# Crystals of the Cu3Au type compared by bulk modulus, Drude plasma energy and Young's modulus

Using the unnamed code and r2SCAN, the bulk modulus, Drude plasma energy and Young's modulus were calculated for 9 crystals of the Cu3Au type, as listed in the table below.

| crystal | bulk modulus (GPa) | Drude plasma energy (eV) | Young's modulus (GPa) |
|---|---|---|---|
| LaIn3 | 55 | 5.96 | 77.7 |
| YIn3 | 60 | 6.56 | 74.5 |
| ScIn3 | 64 | 6.26 | 67.2 |
| AuSn3 | 65 | 8.20 | 12.3 |
| InAg3 | 91 | 8.57 | 62.8 |
| ZrAl3 | 111 | 6.80 | 182.3 |
| TiZn3 | 113 | 5.06 | 122.0 |
| Au3Pd | 161 | 7.30 | 56.6 |
| TaPt3 | 282 | 4.35 | 203.1 |

As a rule, the Drude plasma energy goes down as the Young's modulus goes up, though not in every case. ZrAl3 does not fit this tendency. Its Young's modulus is higher than that of LaIn3 (182.3 GPa against 77.7 GPa), yet its Drude plasma energy is higher (6.80 eV against 5.96 eV). The series ScIn3 6.26 eV, YIn3 6.56 eV, LaIn3 5.96 eV shows no steady trend in the Drude plasma energy down the group. InAg3 has the highest Drude plasma energy in the table, at 8.57 eV, and TaPt3 the lowest, at 4.35 eV.